Calculated band gap, effective electron mass and effective hole mass for 9 crystals of space group P-4m2. Method: r2SCAN. Code: VASP 6.6.1. Before these runs, all structures were relaxed with PBE. Mean atomic mass here is a formula value, not an output of the runs.

```
crystal        band gap (eV)  electron mass (mₑ)  mean atomic mass (u)  hole mass (mₑ)
GaAlN2                  3.15                0.25                 31.18             0.5
Lu2TaNbSi4O16           3.11                2.12                 41.34             2.5
ScAlN2                  2.59                0.62                 24.99             1.9
LaTaO4                  2.39                0.87                 63.98             8.4
Zr2TiGeO8               1.68                0.42                 35.91             1.3
InAlN2                  1.43                0.17                 42.45             0.4
Cd2TeS                  0.86                0.10                 96.12             0.2
Zr2HfTiS8               0.60                0.28                 55.44             0.4
Zr2HfTiSe8              0.37                0.20                 86.71             0.3
```

- The effective electron mass of Lu2TaNbSi4O16 is the largest here, 2.12 mₑ. That of Cd2TeS is the smallest, 0.10 mₑ.
- Crystals with a larger effective hole mass mostly have a larger effective electron mass too. Not without exceptions.
- Not all pairs follow. For GaAlN2, effective hole mass is 0.5 mₑ and effective electron mass is 0.25 mₑ. For Zr2HfTiS8, effective hole mass is 0.4 mₑ and effective electron mass is 0.28 mₑ. So the larger effective hole mass comes with the smaller effective electron mass here.
- Mean effective electron mass for the 3 crystals that contain oxygen: 1.14 mₑ. For the rest: 0.27 mₑ.